## Crystals that contain tellurium: mean nearest-neighbour distance and effective electron mass

For each of 12 crystals that contain tellurium, the table shows the mean nearest-neighbour distance and effective electron mass. These figures were computed with PBEsol, using GPAW.

| crystal | mean nearest-neighbour distance (Å) | electron mass (mₑ) |
|---|---|---|
| RbLuTe2 (R-3m) | 3.16 | 0.418 |
| Cd5Te4Se (I-4) | 2.72 | 0.052 |
| Cd8Te7Se (Pmm2) | 2.76 | 0.053 |
| LiSbTe2 (R-3m) | 2.99 | 0.147 |
| TiPbTeO2 (P4mm) | 2.21 | 0.584 |
| SrTe (rock salt) | 3.31 | 0.338 |
| CsGaTe2 (C2/c) | 2.92 | 0.339 |
| MnHgTe2 (Cm) | 2.70 | 0.084 |
| Cs5KTe2H2 (I4/mmm) | 3.05 | 0.408 |
| Bi3SbTe3S3 (Cm) | 2.81 | 0.179 |
| CaCu2Te2 (P-3m1) | 2.71 | 0.417 |
| ZnTeO4 (F-43m) | 1.82 | 0.293 |

Knowing the mean nearest-neighbour distance of a crystal here says little about its effective electron mass. The effective electron mass ranges from 0.052 mₑ for Cd5Te4Se to 0.584 mₑ for TiPbTeO2. The mean nearest-neighbour distance alone does not settle the effective electron mass. MnHgTe2 and CaCu2Te2 are close in mean nearest-neighbour distance (2.70 Å, 2.71 Å) yet differ clearly in effective electron mass (0.084 mₑ, 0.417 mₑ). Calculations of this kind do not show whether all of these crystals can be made. Some of them exist only on paper.